Below are mean nearest-neighbour distance, density, effective electron mass and band gap for 8 crystals that contain aluminium. Every value is a calculated result. The calculations used PBEsol and were run in VASP. Calculations with PBEsol usually underestimate band gaps compared with measurements.

```
crystal,structure,mean nearest-neighbour distance (Å),density (g/cm³),electron mass (mₑ),band gap (eV)
Al5InSb2As4,Pmm2,2.53,4.263,0.12,0.55
TaAlGe2O6,P4/mmm,2.01,6.529,0.24,1.21
TaAlGe2O6,Fm-3m,2.04,6.653,0.27,1.99
Al4Ga2As3P3,Pm,2.39,3.627,0.33,1.17
Al4InSb2P3,Cm,2.44,3.764,0.36,0.84
Sr2TaAlO6,C2/m,2.08,6.764,0.77,3.59
NbAlO4,Cmmm,1.94,4.940,0.84,1.42
VAlO4,P-42_1m,1.80,4.100,1.44,0.91
```

The band gap is largest for Sr2TaAlO6 (3.59 eV) and smallest for Al5InSb2As4 (0.55 eV). In this table, a higher density tends to go with a larger band gap. The tendency has exceptions. Al5InSb2As4 and Al4Ga2As3P3 are an example of an exception. Although the density of Al5InSb2As4 is higher, at 4.263 g/cm³ against 3.627 g/cm³, its band gap is smaller, at 0.55 eV against 1.17 eV. Consider the 3 crystals that contain tantalum. Their band gap averages 2.26 eV. The remaining crystals average 0.98 eV. TaAlGe2O6 (Fm-3m) and Sr2TaAlO6 stand close together in density, at 6.653 g/cm³ and 6.764 g/cm³. In band gap they are clearly apart, at 1.99 eV and 3.59 eV.